# Shear modulus and elastic constant C44 across crystals of space group Fm-3m

Here are 8 crystals of space group Fm-3m with their shear modulus and elastic constant C44. The values come from SevenNet-l3i5 calculations run in SevenNet 0.13.0.

| crystal | shear modulus (GPa) | C44 (GPa) |
|---|---|---|
| Ca2TiMoO6 | 5.45 | 1 |
| Cs2ReCl6 | 3.31 | 4 |
| Cs2MoCl6 | 4.11 | 6 |
| Sr2GePbO6 | 66.97 | 59 |
| Ba2ZrRuO6 | 77.76 | 68 |
| Sr2NbAlO6 | 92.33 | 106 |
| MnFePt6 | 91.00 | 117 |
| MnFeCo6 | 72.75 | 144 |

- There is a general tendency for the shear modulus to be higher where the elastic constant C44 is higher, with some exceptions.
- MnFeCo6 and Sr2NbAlO6 go against it. The elastic constant C44 of MnFeCo6 is higher than that of Sr2NbAlO6 (144 GPa and 106 GPa), but the shear modulus of MnFeCo6 is lower: 72.75 GPa compared with 92.33 GPa.
- The highest shear modulus here belongs to Sr2NbAlO6, at 92.33 GPa. The lowest shear modulus belongs to Cs2ReCl6, at 3.31 GPa.